The table lists the volume per atom and density of 20 crystals that contain vanadium. All values were calculated with MACE-MPA-0 in MACE 0.3.16.

| crystal | volume per atom (Å³) | density (g/cm³) |
|---|---|---|
| VPt2 (Immm) | 14.70 | 16.6 |
| VMoSiGe3 (Cm) | 14.68 | 7.4 |
| Ca2VN3 (C2/c) | 14.18 | 3.4 |
| V3Ga (Cmmm) | 13.68 | 6.8 |
| TiV4Si3 (I4/mcm) | 13.41 | 5.2 |
| VP (P6_3/mmc) | 13.27 | 5.1 |
| NbVSiC (R3m) | 13.06 | 5.8 |
| V12GaSi3 (Fm-3) | 12.88 | 6.2 |
| NbVNi6 (Pmm2) | 11.89 | 8.7 |
| HfVO4 (P2_1/c) | 11.55 | 7.0 |
| Ta3Nb2VN6 (P3) | 11.08 | 10.8 |
| Hf2NbVN4 (Pmm2) | 10.84 | 10.7 |
| VZn4AlO8 (P2/m) | 10.63 | 5.2 |
| Hf2TiVO8 (P-42m) | 10.55 | 7.7 |
| Sc2VN3 (P-3m1) | 10.37 | 4.9 |
| TaNbV2C4 (P4/mmm) | 10.25 | 8.6 |
| V3InN4 (Pm-3m) | 10.24 | 6.6 |
| HfTiV2N4 (P2/m) | 9.65 | 8.3 |
| TiVCN (P3m1) | 9.22 | 5.6 |
| VMnC2 (P-6m2) | 8.67 | 6.2 |

Among these crystals, VPt2 has the largest volume per atom (14.70 Å³) and VMnC2 the smallest volume per atom (8.67 Å³). Between the volume per atom and the density, this table shows no clear connection.

Density equals mean atomic mass over volume per atom. In u and Å³, the conversion to g/cm³ is a factor of 1.6605. The mean volume per atom is 13.51 Å³ for the 4 crystals that contain silicon and 11.30 Å³ for all others.